# Outward shift of the neighbours, maximum shift of a host atom, defect formation energy and maximum gap near the Fermi level of oxygen vacancies in crystals that contain oxygen

For this report, 8 oxygen vacancies in crystals that contain oxygen were studied. Their outward shift of the neighbours, maximum shift of a host atom, defect formation energy and maximum gap near the Fermi level, as calculated with r2SCAN+D3(BJ)-ATM in the unnamed plane-wave code, are shown in the table.

| crystal | crystal structure | defect | mean outward shift of neighbours (Å) | max. shift of a host atom (Å) | defect formation energy (eV) | max. gap near the Fermi level (eV) |
|---|---|---|---|---|---|---|
| BaO | NiAs type | O vacancy, cell of 35 atoms | 0.083 | 0.08 | 0.640 | 2.55 |
| AlGa2InO6 | R3 | O vacancy (site 1 of 2), cell of 39 atoms | -0.086 | 0.47 | 4.609 | 2.63 |
| Na3ClO | Pm-3m | O vacancy, cell of 39 atoms | 0.049 | 0.05 | 5.575 | 1.52 |
| Sc2AlInO6 | R3 | O vacancy (site 1 of 2), cell of 39 atoms | 0.026 | 0.30 | 6.162 | 2.42 |
| Mg5Zn2O7 | C2/m | O vacancy (next to 5 Mg and 1 Zn), cell of 55 atoms | -0.018 | 0.47 | 6.618 | 2.76 |
| ScAlIn2O6 | P-6m2 | O vacancy (next to 3 Al), cell of 39 atoms | 0.046 | 0.05 | 6.629 | 1.59 |
| ZrO2 | P2_1/c | O vacancy (3-fold site), cell of 23 atoms | -0.006 | 0.09 | 6.639 | 3.11 |
| La2LuScO6 | Pm | O vacancy (site 1 of 6), cell of 29 atoms | 0.041 | 0.08 | 6.694 | 2.70 |

On the whole, the outward shift of the neighbours tends to be smaller where the maximum shift of a host atom is larger. The O vacancy in BaO and the O vacancy in ScAlIn2O6 go against this tendency. The O vacancy in BaO has the larger maximum shift of a host atom of the two (0.08 Å against 0.05 Å), but its outward shift of the neighbours (0.083 Å) is larger than that of the O vacancy in ScAlIn2O6 (0.046 Å). The defect energies are for neutral defects, with atoms exchanged with the pure elements.